## Computed data for crystals of four elements: minimum direct gaps

The table lists the calculated minimum direct gaps of 9 crystals of four elements, obtained with PW91 in FLEUR. The calculations use structures previously relaxed with PBE+D3(BJ). The column of mean atomic mass comes from the formula, not from the calculations.

\begin{tabular}{lrrr}
\hline
crystal & structure & mean atomic mass (u) & minimum direct gap (eV) \\
\hline
LiAsNF & R3m & 29 & 2.45 \\
NaAsNF & R3m & 33 & 2.15 \\
WMoSeS3 & P3m1 & 76 & 1.62 \\
AgAsNF & R3m & 54 & 1.46 \\
InBAsN & P-6m2 & 54 & 0.72 \\
GaBAsN & P-6m2 & 42 & 0.67 \\
ScBiTe2S & R3m & 108 & 0.59 \\
Bi2TeSeS & R3m & 131 & 0.22 \\
BiSbTe2S & R3m & 124 & 0.18 \\
\hline
\end{tabular}

- A higher mean atomic mass mostly goes with a smaller minimum direct gap.
- One exception is WMoSeS3, whose mean atomic mass (76 u) is higher than that of GaBAsN (42 u) while its minimum direct gap (1.62 eV) is larger than that of GaBAsN (0.67 eV).
- LiAsNF has the largest minimum direct gap in the table (2.45 eV), and BiSbTe2S has the smallest minimum direct gap (0.18 eV).
- For the 3 crystals that contain fluorine, the mean minimum direct gap is 2.02 eV, compared with 0.67 eV for the rest.